## Elastic constant C11, volume per atom and minimum optical phonon frequency of crystals that contain lead

The table below lists elastic constant C11, volume per atom and minimum optical phonon frequency for 10 crystals that contain lead, calculated with PET-MAD-S 1.6 in UPET. Mean atomic mass is fixed by composition and is listed for reference, not as a result.

| crystal | C11 (GPa) | volume per atom (Å³) | mean atomic mass (u) | min. optical phonon at Γ (cm⁻¹) |
|---|---|---|---|---|
| K2SnPbH6 (P4/mmm) | 66 | 17.274 | 41.0 | −1005.75 |
| Rb2PbClF6 (Fm-3m) | 5 | 21.771 | 52.8 | −91.15 |
| GeSn6Pb9 (R3m) | 59 | 38.017 | 165.6 | 11.80 |
| Li6AlPb5 (P3m1) | 52 | 21.936 | 92.1 | 12.72 |
| Ge5Pb3 (R3m) | 52 | 28.851 | 123.1 | 20.84 |
| Ge2Pb (P-6m2) | 81 | 29.155 | 117.5 | 21.44 |
| LiBe2GePb (P4/nmm) | 69 | 16.792 | 61.0 | 21.91 |
| Pb3SeS2 (P-3m1) | 86 | 27.675 | 127.4 | 40.04 |
| Li2PbF6 (P321) | 75 | 11.851 | 37.2 | 45.38 |
| CdPbTeSe (R3m) | 72 | 28.731 | 131.5 | 52.61 |

Elastic constant C11 ranges from 5 GPa for Rb2PbClF6 to 86 GPa for Pb3SeS2. Crystals with a higher elastic constant C11 tend to have a higher minimum optical phonon frequency as well, though not without exceptions. K2SnPbH6 goes against this: its elastic constant C11 is higher than that of Li6AlPb5 (66 GPa against 52 GPa), yet its minimum optical phonon frequency is lower (−1005.75 cm⁻¹ against 12.72 cm⁻¹).

A negative phonon frequency here is the usual way of writing an imaginary one. It indicates that the structure is not stable in this form.